**Worked example: minimum direct gap, effective electron mass and volume per atom for crystals of space group I-4m2**

The table lists 14 crystals of space group I-4m2 together with their minimum direct gap, effective electron mass and volume per atom. All values were calculated with PBE in GPAW.

| crystal | minimum direct gap (eV) | electron mass (mₑ) | volume per atom (Å³) |
|---|---|---|---|
| LaAlS3 | 0.595 | 0.47 | 26.28 |
| AlB2N3 | 3.564 | 0.44 | 7.41 |
| Ga2InN3 | 0.520 | 0.07 | 13.33 |
| Al2GaSbAs2 | 0.766 | 0.06 | 25.80 |
| CaMgNCl | 1.311 | 0.23 | 17.56 |
| HfTiO4 | 2.493 | 0.82 | 13.05 |
| Al2GaSb3 | 0.623 | 0.05 | 30.06 |
| AlGa2AsP2 | 1.268 | 0.11 | 22.02 |
| NaLiPdH4 | 2.292 | 0.41 | 11.61 |
| GeO2 | 3.421 | 0.54 | 17.77 |
| Al2InAs3 | 0.850 | 0.06 | 25.38 |
| AlTlH4 | 3.479 | 0.44 | 15.38 |
| ZnCd2Te2Se | 0.554 | 0.06 | 31.55 |
| Al2GaAs3 | 1.099 | 0.08 | 23.72 |

Of all the crystals, AlB2N3 has the largest minimum direct gap, with 3.564 eV. At the other end stands Ga2InN3, with 0.520 eV. Next we compare the minimum direct gap with the volume per atom. Crystals with a larger minimum direct gap mostly have a smaller volume per atom. An exception to the trend: Al2InAs3 has a larger minimum direct gap than Ga2InN3 (0.850 eV against 0.520 eV), but a larger volume per atom (25.38 Å³ against 13.33 Å³). Of the crystals in the table, 5 contain gallium. Their average minimum direct gap is 0.855 eV. For the remaining crystals the average is 2.062 eV.